## Maximum atomic spin moment, work function and mean nearest-neighbour distance for a set of films with (111) faces: calculated values

Calculations with PBEsol in VASP 6.6.1 were carried out for 9 films with (111) faces. The table gives the resulting maximum atomic spin moment, work function and mean nearest-neighbour distance.

\begin{tabular}{lrrrrr}
\hline
crystal & crystal structure & film & max. spin moment of an atom (μB) & work function (eV) & mean nearest-neighbour distance (Å) \\
\hline
Ni2Ag3Pt3(111) & – & 9 Å, Pt at the surface & 0.6 & 5.67 & 2.657 \\
CoPt(111) & – & 8 Å, Pt at the surface & 1.7 & 5.45 & 2.421 \\
Fe3Ni2Mo3(111) & – & 8 Å, Mo at the surface & 1.5 & 5.27 & 2.422 \\
FeCo(111) & – & 8 Å, Fe at the surface & 2.3 & 5.25 & 2.439 \\
FeNi3(111) & Cu3Au type & 4.0 Å & 2.8 & 5.13 & 2.385 \\
MnNi3(111) & Cu3Au type & 4.0 Å & 3.6 & 4.88 & 2.416 \\
CoPd(111) & – & 9 Å, Co at the surface & 2.0 & 4.84 & 2.530 \\
Fe7Ni2(111) & – & 7 Å, Ni at the surface & 2.7 & 4.63 & 2.350 \\
Fe7Ru2(111) & – & 7 Å, Ru at the surface & 2.4 & 4.25 & 2.389 \\
\hline
\end{tabular}

As a rule, the crystals whose mean nearest-neighbour distance is larger are those whose maximum atomic spin moment is smaller. The tendency is not without exceptions. The tendency does not hold for FeCo(111) and CoPt(111): with 2.439 Å the mean nearest-neighbour distance of FeCo(111) is larger than the 2.421 Å of CoPt(111), while the maximum atomic spin moment of FeCo(111), 2.3 μB, is larger than that of CoPt(111), 1.7 μB. The tendency likewise fails for MnNi3(111) relative to Fe7Ni2(111). With values of 2.416 Å and 2.350 Å, the mean nearest-neighbour distance of MnNi3(111) is larger, whereas its maximum atomic spin moment (3.6 μB) is larger than that of Fe7Ni2(111) (2.7 μB). The maximum atomic spin moment ranges from 0.6 μB for Ni2Ag3Pt3(111) to 3.6 μB for MnNi3(111). With a mean nearest-neighbour distance of 2.421 Å, CoPt(111) is close to MnNi3(111) (2.416 Å). Their maximum atomic spin moments, however, are clearly different: 1.7 μB for CoPt(111) and 3.6 μB for MnNi3(111).